The table below lists the band gap and effective electron mass of 6 crystals of three elements, as calculated with PBEsol in CP2K 2026.2. The geometries were not relaxed with the method used here but beforehand with r2SCAN+D3(BJ). The mean atomic mass is not a result of the calculations. It follows directly from the chemical formula.

```
crystal          band gap (eV)  electron mass (mₑ)  mean atomic mass (u)
Hg2SO4 (P2/c)             1.86                0.36                  71.0
MgGeO3 (P4mm)             1.41                0.24                  29.0
AlPSe4 (I222)             1.19                0.71                  62.3
HfPt2S6 (P-31m)           0.99                1.01                  84.6
W4Se5O3 (Cm)              0.60                0.48                  98.2
Hg2TeO4 (P2/c)            0.43                0.20                  84.7
```

- The largest band gap in the table belongs to Hg2SO4, at 1.86 eV, and the smallest to Hg2TeO4, at 0.43 eV.
- On the whole, the mean atomic mass is lower where the band gap is larger, though the tendency is not without exceptions.
- An exception is Hg2SO4: its band gap is larger than that of MgGeO3 (1.86 eV against 1.41 eV), yet its mean atomic mass is higher (71.0 u against 29.0 u).